For this exercise, the effective hole mass and band gap of 10 crystals of space group C2 were calculated with PBEsol, using Quantum ESPRESSO, and collected in the table below.

```
crystal      hole mass (mₑ)  band gap (eV)
LiScAs2O7             3.658            3.7
SiO2                  3.597            5.8
KNa2Ti2AgO6           1.998            1.9
Sc2GaInB2N6           1.869            1.7
Y2TaNbO8              1.807            3.6
Si2GeSn3N8            1.455            1.1
Li6HS2Br              1.322            3.0
CsRbZrI3Br3           0.854            1.8
K2Hg3Si2S8            0.762            1.6
Nb2ZnCdS7             0.480            0.6
```

The largest band gap in the table belonged to SiO2, at 5.8 eV, while Nb2ZnCdS7 had the smallest band gap, at 0.6 eV. On the whole, the effective hole mass was larger where the band gap was larger. One exception was Li6HS2Br. Its band gap of 3.0 eV was larger than the 1.7 eV of Sc2GaInB2N6, but its effective hole mass of 1.322 mₑ was smaller than the 1.869 mₑ of Sc2GaInB2N6. The calculations said nothing about whether every one of these crystals can be synthesised. Some are known only as predictions.